Table of calculated outward shift of the neighbours, defect formation energy and maximum gap near the Fermi level for point defects in crystals that contain aluminium

Calculations with PBEsol, carried out in VASP 6.6.1, provided the outward shift of the neighbours, defect formation energy and maximum gap near the Fermi level of the 7 point defects in crystals that contain aluminium given in the table.

| crystal | crystal structure | defect | mean outward shift of neighbours (Å) | defect formation energy (eV) | max. gap near the Fermi level (eV) |
|---|---|---|---|---|---|
| AlInO3 | R32 | Al vacancy, cell of 39 atoms | 0.225 | 11.905 | 2.4 |
| ScAlIn2O6 | R3 | Al vacancy, cell of 39 atoms | 0.213 | 13.007 | 2.5 |
| Zn2Al3GaO8 | Cm | Zn vacancy (site 1 of 2), cell of 27 atoms | 0.095 | 5.758 | 2.5 |
| Al3Ga2AsP4 | Cm | P-on-Al antisite (site 2 of 3), cell of 30 atoms | 0.036 | 2.882 | 0.8 |
| Al2GaSb3 | P3m1 | Ga-on-Al antisite (site 2 of 2), cell of 24 atoms | -0.012 | 0.000 | 0.4 |
| LiAl4Cu3O8 | C2 | O vacancy (site 1 of 4), cell of 31 atoms | -0.196 | 4.174 | 1.6 |
| VAlSe4 | I-4 | Se vacancy, cell of 29 atoms | -0.313 | 2.447 | 0.4 |

Where the maximum gap near the Fermi level is larger, the defect formation energy is mostly higher too. An exception to this trend is the Zn vacancy in Zn2Al3GaO8: its maximum gap near the Fermi level is larger than that of the Al vacancy in AlInO3 (2.5 eV vs 2.4 eV), yet its defect formation energy is lower (5.758 eV vs 11.905 eV). When the crystals are divided according to whether they contain oxygen, the mean maximum gap near the Fermi level is 2.2 eV for the 4 that do and 0.5 eV for those that do not. The defects are neutral, and their energies refer to atoms exchanged with the pure elements.